**Computed volume per atom, effective hole mass and formation energy across crystals of four elements**

Listed here are 6 crystals of four elements with their volume per atom, effective hole mass and formation energy, each obtained from a PBE+D3(BJ) calculation in VASP 6.6.1.

```json
[
  {"crystal": "W3MoTe2Se6", "structure": "Pmm2", "volume per atom (Å³)": 21.0, "hole mass (mₑ)": 0.994, "formation energy (eV/atom)": -0.4503},
  {"crystal": "Mo4TeSe4S3", "structure": "Cm", "volume per atom (Å³)": 19.4, "hole mass (mₑ)": 0.975, "formation energy (eV/atom)": -0.7374},
  {"crystal": "Mo4TeSe4S3", "structure": "Pm", "volume per atom (Å³)": 19.3, "hole mass (mₑ)": 0.932, "formation energy (eV/atom)": -0.7371},
  {"crystal": "ZnBe2CdSe4", "structure": "Cm", "volume per atom (Å³)": 20.7, "hole mass (mₑ)": 0.368, "formation energy (eV/atom)": -0.6369},
  {"crystal": "MgZn2CdTe4", "structure": "P-4m2", "volume per atom (Å³)": 30.9, "hole mass (mₑ)": 0.235, "formation energy (eV/atom)": -0.4628},
  {"crystal": "Ga4In4Se5S3", "structure": "Pm", "volume per atom (Å³)": 25.9, "hole mass (mₑ)": 0.209, "formation energy (eV/atom)": -0.5437}
]
```

Where the volume per atom is larger, the formation energy is usually higher too. Against this trend, Mo4TeSe4S3 (Cm) has a larger volume per atom than Mo4TeSe4S3 (Pm) (19.4 Å³ and 19.3 Å³), but its formation energy of -0.7374 eV/atom is lower than the -0.7371 eV/atom of Mo4TeSe4S3 (Pm).